We calculated the refractive indices of 10 crystals that contain selenium with PBEsol, using VASP, and the results are given below. The mean atomic mass needed no calculation beyond the formula.

| crystal | long-wavelength refractive index | mean atomic mass (u) |
|---|---|---|
| LiHSe (Pmc2_1) | 1.91 | 29.0 |
| Na4SeS (Pmmn) | 1.94 | 33.8 |
| Be3CdSeS3 (P3m1) | 2.43 | 39.3 |
| MgSe (rock salt) | 2.58 | 51.6 |
| SiSe2 (I-42d) | 2.62 | 62.0 |
| SrCa2Se3 (P-3m1) | 2.39 | 67.4 |
| GeSnSe2S2 (C2) | 2.66 | 68.9 |
| ZnBeTeSe (P3m1) | 2.72 | 70.2 |
| MgPb2SeS2 (P3m1) | 2.70 | 97.0 |
| KAu3Se2 (P-3m1) | 2.87 | 131.3 |

KAu3Se2 had the highest refractive index, 2.87, and LiHSe the lowest, 1.91. Crystals with a higher mean atomic mass mostly had a higher refractive index as well. SrCa2Se3 and MgSe went against this. SrCa2Se3 had the higher mean atomic mass, 67.4 u against 51.6 u, but its refractive index, 2.39, was lower than the 2.58 of MgSe.